Crystals that contain oxygen: transverse speed of sound, maximum zone-centre phonon frequency without LO shift, Poisson's ratio and longitudinal speed of sound

The table below lists the transverse speed of sound, maximum zone-centre phonon frequency without LO shift, Poisson's ratio and longitudinal speed of sound of 9 crystals that contain oxygen. All values were calculated with rigid-ion Morse in LAMMPS.

| crystal | structure | transverse speed of sound (km/s) | max. phonon at Γ, no LO shift (cm⁻¹) | Poisson's ratio | longitudinal speed of sound (km/s) |
|---|---|---|---|---|---|
| CaZn5O6 | R3 | 2.551 | 706.87 | 0.38 | 5.8 |
| Sr3Al2O6 | I4/mmm | 2.739 | 746.23 | 0.36 | 5.9 |
| SnO2 | I4_1/amd | 3.260 | 772.51 | 0.32 | 6.4 |
| Ba2CaSn3O9 | P-3m1 | 3.701 | 831.26 | 0.26 | 6.5 |
| Cr3FeO6 | R3 | 4.678 | 849.57 | 0.29 | 8.6 |
| BaGe2O5 | P-1 | 3.205 | 886.85 | 0.24 | 5.5 |
| Sc2ZrO5 | Cmc2_1 | 4.354 | 893.90 | 0.32 | 8.4 |
| MgSiO3 | R3c | 4.990 | 950.06 | 0.31 | 9.4 |
| SrZnSi2O6 | C2/c | 3.623 | 958.59 | 0.28 | 6.5 |

Crystals with a higher maximum zone-centre phonon frequency without LO shift tend to have a higher transverse speed of sound as well, though the trend has exceptions. SrZnSi2O6 runs against this trend. Its maximum zone-centre phonon frequency without LO shift is higher than that of Cr3FeO6 (958.59 cm⁻¹ against 849.57 cm⁻¹), yet its transverse speed of sound is lower (3.623 km/s against 4.678 km/s). With a maximum zone-centre phonon frequency without LO shift of 950.06 cm⁻¹, MgSiO3 is close to SrZnSi2O6 at 958.59 cm⁻¹. Their transverse speeds of sound are not close, though, at 4.990 km/s and 3.623 km/s.